## Computed surface energy and mean nearest-neighbour distance of films with (111) faces

Here we have 12 films with (111) faces. Their surface energy and mean nearest-neighbour distance were computed with PET-OMat-S, using UPET 0.3.1.

| crystal | crystal structure | film | surface energy (J/m²) | mean nearest-neighbour distance (Å) |
|---|---|---|---|---|
| YB6(111) | Pm-3m | 11.8 Å | 1.43 | 1.802 |
| Ir2P(111) | antifluorite | 12.9 Å | 1.92 | 2.400 |
| Fe(111) | fcc | 5.9 Å | 2.53 | 2.442 |
| IrSi2(111) | fluorite | 9.8 Å | 0.96 | 2.444 |
| Ni3Pt(111) | Cu3Au type | 6.3 Å | 1.85 | 2.537 |
| Ga2Au(111) | antifluorite | 14.3 Å | 0.51 | 2.666 |
| Mg2Sn(111) | antifluorite | 7.9 Å | 0.43 | 2.887 |
| AgSn2(111) | fluorite | 3.9 Å | 0.32 | 2.893 |
| CeAl3(111) | Cu3Au type | 14.9 Å | 0.96 | 2.964 |
| La3Sn(111) | Cu3Au type | 11.7 Å | 0.66 | 3.444 |
| Ba2Si(111) | antifluorite | 13.9 Å | 0.27 | 3.495 |
| Ba(111) | fcc | 14.3 Å | 0.18 | 4.449 |

At one end of the surface energy range we find Fe(111) with 2.53 J/m², and at the other end Ba(111) with 0.18 J/m². If you compare crystals two at a time, the one with the larger mean nearest-neighbour distance mostly has the lower surface energy.

The tendency does not hold for CeAl3(111) compared with Ga2Au(111). Although the mean nearest-neighbour distance of CeAl3(111) is larger, at 2.964 Å against 2.666 Å, its surface energy of 0.96 J/m² is higher than the 0.51 J/m² of Ga2Au(111). YB6(111) and Fe(111) form one more exception. Although Fe(111) has the larger mean nearest-neighbour distance (2.442 Å, compared with 1.802 Å for YB6(111)), the surface energy of Fe(111) is higher, at 2.53 J/m² against 1.43 J/m².